### Films that contain phosphorus, maximum atomic spin moment and work function from calculation

For 6 films that contain phosphorus, the maximum atomic spin moment and work function given below were calculated with LDA using SIESTA 5.4.2. The calculations use structures relaxed earlier with PBE.

```
crystal       crystal structure                    film  max. spin moment of an atom (μB)  work function (eV)
MnP(001)                   Pnma                   5.8 Å                               2.2                5.12
Mn3BP2(100)                   –   8 Å, B at the surface                               2.1                4.90
Mn3AsP2(100)                  –  8 Å, As at the surface                               2.7                4.93
Mn3P2Te(100)                  –  8 Å, Te at the surface                               2.9                4.63
MnPBr(100)               Pca2_1                   8.8 Å                               4.0                6.04
NaMnP(100)               P4/nmm                   5.6 Å                               2.8                3.07
```

MnPBr(100) has the largest work function in the table, at 6.04 eV, and NaMnP(100) the smallest, at 3.07 eV. The table shows no clear relation between work function and maximum atomic spin moment.